# Calculated change in volume per atom, substitution energy and distance to the site's neighbours for point defects in crystals that contain arsenic

Below are the change in volume per atom, substitution energy and distance to the site's neighbours of 10 point defects in crystals that contain arsenic. Each value was computed with PBEsol in GPAW 26.7.0.

\begin{tabular}{lrrrrr}
\hline
crystal & crystal structure & defect & change in volume (\%) & substitution energy (eV) & mean distance to neighbours (Å) \\
\hline
Ca4BiAs & I4mm & Ni-doped, cell of 30 atoms & 0.0 & 3.8 & 3.202 \\
Ga3AlAs4 & P3m1 & C-doped, cell of 32 atoms & -3.7 & 2.8 & 2.068 \\
AlGa2Sb2As & Imm2 & Sn-doped, cell of 30 atoms & 2.1 & 1.1 & 2.772 \\
Al2AsP & R3m & Mg-doped, cell of 28 atoms & 0.9 & 1.1 & 2.534 \\
Al2B3As5 & R3m & S-doped, cell of 30 atoms & 0.3 & 0.9 & 2.352 \\
Al3SbAs2 & Imm2 & Ge-doped, cell of 30 atoms & -1.4 & 0.9 & 2.479 \\
AlGa2In2As5 & R3m & Cd-doped, cell of 30 atoms & -0.7 & 0.7 & 2.562 \\
Ga3AgAs2Se2 & P-4m2 & Hg-doped, cell of 32 atoms & 1.6 & 0.4 & 2.668 \\
Ga3Sb2As & Imm2 & In-doped, cell of 30 atoms & 1.3 & 0.1 & 2.712 \\
CdSnAs2 & I-42d & Ga-doped, cell of 32 atoms & -1.5 & 0.1 & 2.479 \\
\hline
\end{tabular}

There is a general tendency for the change in volume per atom to be larger where the distance to the site's neighbours is larger. The tendency does not hold for Ni-doped Ca4BiAs and Hg-doped Ga3AgAs2Se2. The distance to the site's neighbours of Ni-doped Ca4BiAs, 3.202 Å, is larger than that of Hg-doped Ga3AgAs2Se2, 2.668 Å, but its change in volume per atom, 0.0 %, is smaller than the 1.6 % of Hg-doped Ga3AgAs2Se2. The 6 crystals that contain aluminium have a mean distance to the site's neighbours of 2.461 Å. For the others the mean is 2.765 Å.

Energies of the defects refer to the neutral state and to exchange of atoms with the pure elements.